Calculations with PBE+U in VASP 6.6.1 were carried out for 11 crystals that contain chromium. The table gives the resulting maximum atomic spin moment and volume per atom. The mean atomic mass is not a product of the calculations. It is fixed by the chemical formula.

```
crystal      structure  max. spin moment of an atom (μB)  volume per atom (Å³)  mean atomic mass (u)
MnCr3P4O16          Pm                              3.91                 11.47                 24.62
CsCrW2O7          P2_1                              3.77                 14.88                 60.42
MnCr2NiO6           R3                              3.45                 10.11                 31.36
CrTlAgO3          Pnma                              2.89                 14.26                 68.71
LaCrO3            Pnma                              2.88                 12.27                 47.78
VCrO2F4           P3_1                              2.18                 12.58                 26.37
CrGe2Sn7O20       C2/m                              2.17                 11.74                 44.94
RbCrOF3           Pbam                              2.17                 16.83                 35.08
Sr3CaCr4O12         Pm                              2.06                 11.50                 35.15
SrCa3Cr4O12         Pm                              2.06                 11.12                 30.39
NbCrSnO6            R3                              1.22                 13.67                 39.96
```

Comparing the volume per atom with the maximum atomic spin moment across the table reveals no clear pattern. Although the volume per atom is almost identical for MnCr3P4O16 and Sr3CaCr4O12, at 11.47 Å³ and 11.50 Å³, their maximum atomic spin moment differs markedly: 3.91 μB against 2.06 μB.